## Computed work function and mean nearest-neighbour distance across films with (001) faces

Below are 9 films with (001) faces with their work function and mean nearest-neighbour distance. All values were calculated with r2SCAN+D3(BJ) using the unnamed code.

```
crystal,crystal structure,film,work function (eV),mean nearest-neighbour distance (Å)
TaAlSi(001),–,"8 Å, Al at the surface",3.1,2.66
Ti2AlO5(001),Cmcm,9.7 Å,3.1,1.84
SrSi2(001),P4_132,6.6 Å,3.4,2.62
TiSi2(001),Fddd,10.6 Å,3.7,2.51
TaSi2(001),–,"8 Å, Si at the surface",4.1,2.53
TaSiGe(001),–,"8 Å, Ge at the surface",4.2,2.64
W2MoSi6(001),C222,6.6 Å,4.2,2.51
InAu3Sb2(001),I4/mmm,8.6 Å,4.6,2.75
RuP3(001),P-1,10.9 Å,5.2,2.21
```

In this table the mean nearest-neighbour distance and the work function show no clear relation.